Computed effective hole mass, band gap and effective electron mass of crystals of space group I4/mmm that contain oxygen

Collected below are the effective hole mass, band gap and effective electron mass of 6 crystals of space group I4/mmm that contain oxygen, obtained from PBEsol calculations carried out with ABINIT.

```
crystal     hole mass (mₑ)  band gap (eV)  electron mass (mₑ)
Sr2PbO4              1.429            1.4                 0.4
Sr3Ti2O7             1.367            1.9                 0.6
Li2MgTa2O7           1.864            2.2                 0.4
BaLi2Ta2O7           1.410            2.2                 0.4
Sr3Hf2O7             1.364            3.6                 0.5
Sr2SiO4              1.154            4.2                 0.5
```

At the upper end of the band gap values stands Sr2SiO4 with 4.2 eV. The lower end is held by Sr2PbO4, with 1.4 eV. Broadly speaking, effective hole mass and band gap move in opposite directions: the crystals whose effective hole mass is larger mostly show a smaller band gap.

The tendency is not without exceptions. Thus Li2MgTa2O7 has a larger effective hole mass than Sr3Ti2O7 (1.864 mₑ against 1.367 mₑ), yet its band gap is larger: 2.2 eV compared with 1.9 eV. Consider Sr3Ti2O7 and Sr3Hf2O7. Their effective hole mass is practically the same, 1.367 mₑ against 1.364 mₑ, but their band gap is not, at 1.9 eV against 3.6 eV.